# The volume per atom and band gap of crystals that contain sulfur

Calculations with r2SCAN in VASP gave the volume per atom and band gap of 9 crystals that contain sulfur. These values are collected in the table. The mean atomic mass comes from the formula alone. No calculation is needed for it.

```
crystal    structure  mean atomic mass (u)  volume per atom (Å³)  band gap (eV)
MnCr2S4       spinel                  41.0                  18.5           1.11
NaCu4S3       P4/mmm                  46.7                  16.2           0.00
LiSbS2          P3m1                  48.2                  25.6           0.72
Ga2CdS4         Ama2                  54.3                  22.9           1.42
Sn2CS       P6_3/mmc                  70.4                  18.1           0.00
PbS         P6_3/mmc                 119.6                  32.4           1.73
Hg6TeSeS4       P3m1                 128.2                  28.2           0.00
Hg4Te2SeS         Cm                 146.1                  31.6           0.00
Hg6Te4SeS       C222                 152.1                  32.9           0.00
```

Hg6Te4SeS has the largest volume per atom in the table, at 32.9 Å³. NaCu4S3 has the smallest, at 16.2 Å³. Where the volume per atom is larger, the mean atomic mass is mostly higher too. LiSbS2 and Sn2CS break the tendency. With 25.6 Å³, the volume per atom of LiSbS2 is larger than the 18.1 Å³ of Sn2CS. Its mean atomic mass, 48.2 u, is lower than the 70.4 u of Sn2CS. The crystals that contain selenium number 3. They have a mean volume per atom of 30.9 Å³. For the rest it is 22.3 Å³.